The table below lists the gap between filled and empty levels and maximum atomic spin moment of 7 point defects in crystals that contain oxygen. All values were calculated with LDA in Quantum ESPRESSO. Before these calculations, the crystal structures had been relaxed with HSE06.

```
crystal,crystal structure,defect,gap between filled and empty levels (eV),max. spin moment of an atom (μB)
Y2O3,C2/m,"Ge-doped, cell of 45 atoms",0.172,0.541
LiTaO3,R3c,25% Ga,0.039,0.535
HfO2,P4_2/nmc,"Re-doped, cell of 48 atoms",0.000,0.462
LiNbO3,R3c,"La-doped, cell of 40 atoms",0.372,0.449
Mg2V2O7,C2/m,"P-doped, cell of 33 atoms",0.311,0.288
Sc2Ge2O7,C2/m,"P-doped, cell of 33 atoms",0.561,0.286
SiO2,I-42d,"Br-doped, cell of 24 atoms",0.337,0.061
```

Among these crystals, the maximum atomic spin moment is largest for Ge-doped Y2O3, where it reaches 0.541 μB. It is smallest for Br-doped SiO2, at 0.061 μB. There is a tendency in the table: where the gap between filled and empty levels is larger, the maximum atomic spin moment is usually smaller. It is a tendency, not a strict law, so some crystals may not follow it. One exception is given by Ge-doped Y2O3 and Re-doped HfO2, with values of gap between filled and empty levels of 0.172 eV and 0.000 eV and values of maximum atomic spin moment of 0.541 μB and 0.462 μB. Here the crystal with the larger gap between filled and empty levels, Ge-doped Y2O3, has the larger maximum atomic spin moment.